Crystals of space group R-3m that contain tellurium compared by volume per atom and lattice parameter c

We calculated the volume per atom and lattice parameter c of 15 crystals of space group R-3m that contain tellurium with PBE+D3(BJ) in GPAW, and the results are listed below.

| crystal | volume per atom (Å³) | c (Å) |
|---|---|---|
| Bi2Te3 | 33.43 | 30.1844 |
| Bi3SbTe6 | 32.88 | 30.0817 |
| Sb2Te3 | 31.21 | 29.6973 |
| Bi2Te2Se | 31.55 | 29.6585 |
| Bi2Te2S | 30.46 | 29.3193 |
| Sb2Te2Se | 29.51 | 29.2353 |
| Bi2TeSe2 | 29.81 | 28.8786 |
| Sb2TeSe2 | 27.73 | 28.5342 |
| In2Te2S | 27.09 | 28.3998 |
| In2Te3 | 29.70 | 28.1914 |
| Ga2Te3 | 25.70 | 26.9883 |
| Ga2Te2Se | 24.15 | 26.6644 |
| SnTe | 31.92 | 23.8165 |
| TaTe2 | 25.64 | 20.4995 |
| PtTe | 22.18 | 19.5720 |

The lattice parameter c and the volume per atom mostly go up together in this table: a larger lattice parameter c usually comes with a larger volume per atom. Sb2Te2Se goes against this: its lattice parameter c is larger than that of SnTe (29.2353 Å against 23.8165 Å), yet its volume per atom is smaller (29.51 Å³ against 31.92 Å³). The 5 crystals that contain bismuth have a mean lattice parameter c of 29.6245 Å. The others average 26.1599 Å. No crystal here goes above the lattice parameter c of Bi2Te3, which is 30.1844 Å, or below that of PtTe, which is 19.5720 Å.